# Crystals of four elements: minimum direct gaps

Calculated with PBE in VASP 6.6.1: minimum direct gaps of 14 crystals of four elements. The formula alone gives the mean atomic mass. It is not an output of the calculations.

| crystal | structure | mean atomic mass (u) | minimum direct gap (eV) |
|---|---|---|---|
| LiTa2CuO6 | R3 | 52.84 | 1.146 |
| LiPC2O6 | R32 | 15.79 | 2.759 |
| BaHf2SnO6 | I-42m | 70.90 | 2.796 |
| Hf3SnPb2O9 | P4/mmm | 80.84 | 2.183 |
| Al2B2AsP3 | Amm2 | 30.43 | 0.418 |
| Ba3Ti2SnO9 | Cmmm | 51.36 | 2.316 |
| Ca2MgZn3O6 | R3 | 33.05 | 1.719 |
| Li2Be2SiS | P4mm | 15.34 | 0.949 |
| NaBiSeS | I4_1md | 85.75 | 0.877 |
| CaLiAlF6 | P-31c | 20.89 | 7.686 |
| SrCuBiO3 | Cmcm | 68.02 | 1.417 |
| MgZn4Se4S | R3m | 63.38 | 1.353 |
| Ga5InAs3P3 | P31m | 65.09 | 0.356 |
| Li2SnPbI6 | P4/m | 110.12 | 1.148 |

Sorting by mean atomic mass does not bring out any clear order in minimum direct gap. 7.686 eV for CaLiAlF6 is the largest minimum direct gap listed. The smallest is 0.356 eV, for Ga5InAs3P3.

These results say nothing about whether each crystal can be made. A few exist only on paper.